Calculations with PBEsol in VASP 6.6.1 gave the density of states near the Fermi level and distance to the site's neighbours of 8 point defects in crystals that contain mercury. The table shows the results.

```
crystal     crystal structure                      defect  DOS within 0.4 eV of the Fermi level (states/eV per atom)  mean distance to neighbours (Å)
Ba2CuHgO4              P4/mmm  La-doped, cell of 32 atoms                                                       0.17                            2.579
PrCdHg2               Heusler                      25% Al                                                       1.68                            3.075
Rb2Hg7                  P-3m1                      25% Ba                                                       0.42                            3.828
Li4NiHg2Sn                R3m  Cu-doped, cell of 32 atoms                                                       0.33                            2.699
HgPd                   P4/mmm                      10% Au                                                       0.30                            2.923
Mg2Hg                    Pnma  Pb-doped, cell of 24 atoms                                                       0.35                            3.092
BaHgPb                   C2/m                    12.5% Sr                                                       0.35                            3.820
CaHgGeSb2               P-6m2                      25% Sc                                                       0.42                            3.472
```

Of all crystals here, PrCdHg2 with 25% Al has the highest density of states near the Fermi level, with 1.68 states/eV per atom. At the other end is La-doped Ba2CuHgO4, with 0.17 states/eV per atom. The density of states near the Fermi level and the distance to the site's neighbours tend to rise together. A higher density of states near the Fermi level usually goes with a larger distance to the site's neighbours. An exception is PrCdHg2 with 25% Al. Its density of states near the Fermi level of 1.68 states/eV per atom is higher than the 0.35 states/eV per atom of BaHgPb with 12.5% Sr. Its distance to the site's neighbours of 3.075 Å is smaller than the 3.820 Å of BaHgPb with 12.5% Sr.